## Point defects in crystals that contain tellurium: calculated distance to the site's neighbours and change in volume per atom

For 19 point defects in crystals that contain tellurium, the distance to the site's neighbours and change in volume per atom given in the table were obtained from LDA calculations performed with VASP 6.6.1.

| crystal | crystal structure | defect | mean distance to neighbours (Å) | change in volume (%) |
|---|---|---|---|---|
| WMoTe4 | P2_1/m | 12.5% Sb | 2.73 | −2.6 |
| Cd6TeSe5 | R3 | Hg-doped, cell of 24 atoms | 2.67 | 0.2 |
| Pb4Te2SeS | R3m | As-doped, cell of 32 atoms | 2.95 | −0.3 |
| Cd3TeS2 | P3m1 | P-doped, −3% biaxial strain in the (0001) plane, cell of 24 atoms | 2.45 | −1.5 |
| Cd3HgTe3Se | R3m | Cl-doped, cell of 32 atoms | 2.90 | 1.5 |
| Hg3Te2Se | P3m1 | Bi-doped, cell of 24 atoms | 2.79 | 1.8 |
| Pb2Bi2Te5 | P-3m1 | 12.5% Ga | 2.77 | −1.9 |
| Pb3TeSe2 | C2/m | 25% As | 2.95 | −2.0 |
| PbTe | rock salt | 6.25% Sb | 3.11 | −0.4 |
| Ag2SiTeO6 | R3 | Ge-doped, cell of 40 atoms | 1.90 | 1.1 |
| GeSn4Te4Se | Cm | Bi-doped, cell of 30 atoms | 3.14 | 0.2 |
| Mo4Te2SeS5 | P3m1 | 25% Bi | 2.69 | 7.6 |
| GaInAg2Te4 | I-4 | Sn-doped, cell of 32 atoms | 2.86 | 2.2 |
| Cd8Te5Se3 | Pm | 6.25% In | 2.75 | 1.0 |
| Cs2TeCl6 | Fm-3m | Bi-doped, cell of 36 atoms | 2.62 | −0.2 |
| Cd3HgTe2Se2 | Pmm2 | 25% As, −1% biaxial strain in the (001) plane | 2.56 | −2.0 |
| Zn3CdHg2Te6 | P3m1 | Al-doped, cell of 36 atoms | 2.69 | 1.0 |
| ZnCd3Te2Se2 | Cmm2 | 25% As | 2.52 | −0.6 |
| AgInTe2 | P-4m2 | Si-doped, cell of 32 atoms | 2.59 | −1.0 |

Of all entries, Bi-doped GeSn4Te4Se shows the largest distance to the site's neighbours, 3.14 Å, and Ge-doped Ag2SiTeO6 the smallest, 1.90 Å. The distance to the site's neighbours does not follow the change in volume per atom in any evident way across this set. For the 3 crystals that contain silver, the mean distance to the site's neighbours amounts to 2.45 Å, whereas the other crystals have a mean of 2.77 Å.